The table lists 14 films that contain lithium with their density of states near the Fermi level and mean nearest-neighbour distance. All values were calculated with PBEsol in VASP.

```
crystal,crystal structure,film,DOS within 0.2 eV of the Fermi level (states/eV per atom),mean nearest-neighbour distance (Å)
Li2AgP(0001),P6_3/mmc,11.4 Å,0.086,2.498
Li2GaIr(110),F-43m,4.2 Å,0.403,2.501
LiHg(110),CsCl type,4.6 Å,0.577,2.873
LiLu2Pt(110),Heusler,9.6 Å,0.860,2.876
LiNiSO(11-20),R3m,4.6 Å,0.662,1.931
LiFeO2(001),I4_1/amd,6.1 Å,0.405,1.994
Li2Ag(0001),–,"15 Å, Ag at the surface",0.380,2.810
LiPd2Bi(110),Heusler,6.8 Å,0.446,2.654
LiZrSiAs(100),P4/nmm,5.4 Å,0.543,2.560
LiFe6Ge4(0001),R-3m,12.7 Å,0.750,2.431
LiZn(111),Fd-3m,3.5 Å,0.274,2.549
LiAg2Sn(110),Heusler,9.3 Å,0.285,2.774
LiMg2(10-10),P-3m1,8.2 Å,0.414,3.026
Li2AuSn(110),F-43m,4.6 Å,0.393,2.685
```

In this table, the mean nearest-neighbour distance and the density of states near the Fermi level show no clear relation.